Calculations with PBE in VASP have now been completed for 9 crystals of the CsCl type, and the table presents the resulting lattice parameters a. Unlike the other columns, the mean atomic mass was not calculated but derived from the formula.

| crystal | mean atomic mass (u) | a (Å) |
|---|---|---|
| HfRu | 140 | 3.24 |
| MgTl | 114 | 3.69 |
| MgRe | 105 | 3.18 |
| CsGa | 101 | 4.48 |
| SbBr | 101 | 3.77 |
| GeBr | 76 | 3.61 |
| NaI | 75 | 4.06 |
| KZn | 52 | 4.20 |
| NiSi | 43 | 2.84 |

Of the crystals in the table, CsGa has the largest lattice parameter a, at 4.48 Å, and NiSi the smallest, at 2.84 Å. The data do not show any evident connection between the mean atomic mass and the lattice parameter a.